### Calculated density and mean nearest-neighbour distance of crystals that contain hafnium

We calculate density and mean nearest-neighbour distance for 16 crystals that contain hafnium with MACE-MPA-0, using MACE 0.3.16, and list them below. The formula alone fixes the mean atomic mass, so no calculation enters that column.

```json
[
  {"crystal": "HfSn (CsCl type)", "density (g/cm³)": 10.966, "mean nearest-neighbour distance (Å)": 3.08, "mean atomic mass (u)": 148.6},
  {"crystal": "ScHf3 (P6_3/mmc)", "density (g/cm³)": 10.704, "mean nearest-neighbour distance (Å)": 3.13, "mean atomic mass (u)": 145.1},
  {"crystal": "Ba2HfPbO6 (P4/mmm)", "density (g/cm³)": 8.054, "mean nearest-neighbour distance (Å)": 2.29, "mean atomic mass (u)": 75.6},
  {"crystal": "HfTa2MoC4 (R3m)", "density (g/cm³)": 12.623, "mean nearest-neighbour distance (Å)": 2.23, "mean atomic mass (u)": 85.5},
  {"crystal": "ZrHf2W3N6 (P3)", "density (g/cm³)": 12.983, "mean nearest-neighbour distance (Å)": 2.12, "mean atomic mass (u)": 90.3},
  {"crystal": "NaHf2AlO6 (P4/mmm)", "density (g/cm³)": 6.168, "mean nearest-neighbour distance (Å)": 2.19, "mean atomic mass (u)": 50.3},
  {"crystal": "HfNi2Sb (P6_3/mmc)", "density (g/cm³)": 10.911, "mean nearest-neighbour distance (Å)": 2.58, "mean atomic mass (u)": 104.4},
  {"crystal": "HfTi3Si4 (Pmmm)", "density (g/cm³)": 5.920, "mean nearest-neighbour distance (Å)": 2.62, "mean atomic mass (u)": 54.3},
  {"crystal": "HfGeN2 (P4/nmm)", "density (g/cm³)": 8.618, "mean nearest-neighbour distance (Å)": 2.15, "mean atomic mass (u)": 69.8},
  {"crystal": "SrCaZrHfO6 (I-4)", "density (g/cm³)": 5.947, "mean nearest-neighbour distance (Å)": 2.18, "mean atomic mass (u)": 49.3},
  {"crystal": "HfPt2Sn (Heusler)", "density (g/cm³)": 15.461, "mean nearest-neighbour distance (Å)": 2.88, "mean atomic mass (u)": 171.8},
  {"crystal": "HfCdFe2Re2 (Pm)", "density (g/cm³)": 13.706, "mean nearest-neighbour distance (Å)": 2.65, "mean atomic mass (u)": 129.2},
  {"crystal": "Mg2ZrHfO6 (Fm-3m)", "density (g/cm³)": 5.023, "mean nearest-neighbour distance (Å)": 2.21, "mean atomic mass (u)": 41.4},
  {"crystal": "Hf2Co3Si3Ge (Amm2)", "density (g/cm³)": 9.042, "mean nearest-neighbour distance (Å)": 2.44, "mean atomic mass (u)": 76.7},
  {"crystal": "HfTiO4 (Pnc2)", "density (g/cm³)": 6.949, "mean nearest-neighbour distance (Å)": 1.92, "mean atomic mass (u)": 48.4},
  {"crystal": "CeHfO4 (P4/mmm)", "density (g/cm³)": 8.665, "mean nearest-neighbour distance (Å)": 2.25, "mean atomic mass (u)": 63.8}
]
```

A higher mean atomic mass mostly goes with a higher density. Compare ScHf3 with HfTa2MoC4: the mean atomic mass of ScHf3 is higher at 145.1 u (against 85.5 u), but its density of 10.704 g/cm³ is lower than the 12.623 g/cm³ of HfTa2MoC4. Although its atoms are heavier, ScHf3 is the less dense crystal. The reason is space: the volume per atom of ScHf3 is 22.511 Å³, while that of HfTa2MoC4 is 11.253 Å³. Since density equals mean atomic mass divided by volume per atom, this outweighs the heavier atoms. The 6 crystals that contain oxygen have a mean density of 6.801 g/cm³, the rest 11.093 g/cm³. The density is highest for HfPt2Sn, at 15.461 g/cm³, and lowest for Mg2ZrHfO6, at 5.023 g/cm³.